Table of distance to the site's neighbours and change in volume per atom: point defects in crystals that contain gallium

This table holds calculated distance to the site's neighbours and change in volume per atom for 11 point defects in crystals that contain gallium. The method was PBEsol, and the program was the unnamed code.

```
crystal      crystal structure                      defect  mean distance to neighbours (Å)  change in volume (%)
Al2Ga3InSb6               P31m  Pb-doped, cell of 36 atoms                             2.93                 1.950
EuAl2GaAs                 P3m1  Hg-doped, cell of 30 atoms                             2.91                 1.292
Ga3In3As5P                  R3  Pb-doped, cell of 48 atoms                             2.70                 0.881
Ga4SbAsP2                  R3m  Te-doped, cell of 32 atoms                             2.68                 2.609
Ga3In4As7                  R3m  Hg-doped, cell of 42 atoms                             2.63                 0.678
GaCuSe2                  I-42d                      10% Cd                             2.61                 2.668
GaFe3               Cu3Au type  Mn-doped, cell of 32 atoms                             2.55                -0.067
Ga2In5As5P2                R3m  Cd-doped, cell of 56 atoms                             2.55                -0.291
GaCo                 CsCl type  Sn-doped, cell of 32 atoms                             2.52                 1.997
AlGa2N3                   Imm2  Hg-doped, cell of 30 atoms                             2.21                 2.575
AlGaIn2N4                 P2_1  Zn-doped, cell of 32 atoms                             2.04                 0.277
```

No clear link between change in volume per atom and distance to the site's neighbours appears here. Of all entries, Pb-doped Al2Ga3InSb6 has the largest distance to the site's neighbours (2.93 Å) and Zn-doped AlGaIn2N4 the smallest (2.04 Å).